In the following table, 6 crystals that contain phosphorus are compared by their minimum direct gap and effective electron mass, as calculated with MS2 in VASP. The calculations start from structures previously relaxed with PBEsol.

| crystal | minimum direct gap (eV) | electron mass (mₑ) |
|---|---|---|
| AlInSbP (P3m1) | 0.476 | 0.11 |
| AlIn3SbP3 (R3m) | 0.645 | 0.12 |
| B2PN (P-4m2) | 0.784 | 0.30 |
| BPC2 (Pmm2) | 1.293 | 0.49 |
| Ga3InP4 (R3m) | 1.521 | 0.16 |
| B5As2P3 (R3m) | 3.065 | 0.31 |

At 3.065 eV, B5As2P3 has the largest minimum direct gap in the table, and AlInSbP, at 0.476 eV, has the smallest. In most cases, a crystal with a larger effective electron mass than another also has the larger minimum direct gap of the two. The tendency does not hold for B2PN and Ga3InP4: B2PN has the larger effective electron mass of the two, 0.30 mₑ against 0.16 mₑ, but its minimum direct gap, 0.784 eV, is smaller than that of Ga3InP4, 1.521 eV. The 3 crystals that contain indium have a mean minimum direct gap of 0.881 eV, compared with 1.714 eV for the rest.